**Band gaps of crystals that contain selenium**

The table contains 6 crystals that contain selenium together with their band gaps, which were calculated with MS2 in VASP. The atomic positions and cell shapes came from an earlier relaxation with r2SCAN. The mean atomic mass in the table was not a result of the calculations but followed directly from the formula of each crystal.

```
crystal          structure  mean atomic mass (u)  band gap (eV)
CuSe                  Cmcm                  71.3           0.00
Ge5Te2Se3             R-3m                  85.5           0.22
Cu2HgSiSe2S2          Fmm2                  72.2           0.49
Pb2SeS                R-3m                 131.4           0.49
Pb3TeSe2             P-3m1                 151.2           0.59
Na2Se         antifluorite                  41.7           2.65
```

Of all the crystals in the table, Na2Se had the largest band gap (2.65 eV), and CuSe had the smallest band gap (0.00 eV). No clear relation between mean atomic mass and band gap could be seen in this table.